The maximum zone-centre phonon frequency without LO shift, density, mean nearest-neighbour distance and minimum optical phonon frequency of crystals that contain magnesium

The table below lists the maximum zone-centre phonon frequency without LO shift, density, mean nearest-neighbour distance and minimum optical phonon frequency of 9 crystals that contain magnesium, which I calculated with PBEsol in the unnamed plane-wave code.

```
crystal,structure,"max. phonon at Γ, no LO shift (cm⁻¹)",density (g/cm³),mean nearest-neighbour distance (Å),min. optical phonon at Γ (cm⁻¹)
MgTe3,P-42_1m,234.6,5.157,2.85,30
MgCd2Te3,Imm2,247.6,5.161,2.79,36
MgCdTe2,P-4m2,254.6,4.821,2.79,41
Mg3CdTe4,P-43m,266.4,4.304,2.79,41
Mg3As2,P-3m1,284.0,3.523,2.66,109
MgZnSeS,R3m,345.1,3.709,2.41,67
MgBe3,P-6m2,615.5,1.855,2.34,185
Mg2ZrHfO6,P4/mmm,858.2,5.139,2.19,-256
MgF2,rutile,500.1,3.140,1.99,85
```

If we sort the table by maximum zone-centre phonon frequency without LO shift, MgTe3 comes at one end with 234.6 cm⁻¹ and Mg2ZrHfO6 at the other with 858.2 cm⁻¹. If I compare two crystals from the table, the one with the higher maximum zone-centre phonon frequency without LO shift more often than not has the smaller mean nearest-neighbour distance. Not every pair fits. For MgBe3 and MgF2 the maximum zone-centre phonon frequency without LO shift is 615.5 cm⁻¹ and 500.1 cm⁻¹, the mean nearest-neighbour distance 2.34 Å and 1.99 Å, so MgBe3 has the larger mean nearest-neighbour distance in spite of its higher maximum zone-centre phonon frequency without LO shift. Among the 4 crystals that contain tellurium, the maximum zone-centre phonon frequency without LO shift averages 250.8 cm⁻¹. Among the others it averages 520.6 cm⁻¹.

A word on the signs in the table: a negative frequency is my shorthand for an imaginary one, and an imaginary frequency means the structure is not stable as it stands.